This table holds calculated formation energy, mean nearest-neighbour distance and band gap for 7 crystals that contain oxygen. The method was PBE, run in VASP.

```
crystal               formation energy (eV/atom)  mean nearest-neighbour distance (Å)  band gap (eV)
Hg3WPb3Sb2O14 (P321)                       -1.09                                2.021            1.7
Zn2CdO3 (R3)                               -1.26                                2.034            0.2
HfSn3O8 (P-42m)                            -1.99                                2.044            1.6
La2YGaO6 (R-3)                             -3.05                                2.123            4.3
HfCd2O4 (Pbam)                             -2.07                                2.145            1.4
MoSO (half-Heusler)                        -0.61                                2.393            0.3
Cs2Zn3N2O (P6/mmm)                          0.02                                2.483            0.0
```

- For Cs2Zn3N2O, the formation energy is 0.02 eV/atom. No other crystal here reaches that. At the other end stands La2YGaO6, with -3.05 eV/atom.
- Crystals with a higher formation energy mostly have a smaller band gap.
- Hg3WPb3Sb2O14 and HfCd2O4 break the tendency. With -1.09 eV/atom, the formation energy of Hg3WPb3Sb2O14 is higher than the -2.07 eV/atom of HfCd2O4. Its band gap, 1.7 eV, is larger than the 1.4 eV of HfCd2O4.

Band gaps calculated with PBE are usually smaller than measured ones.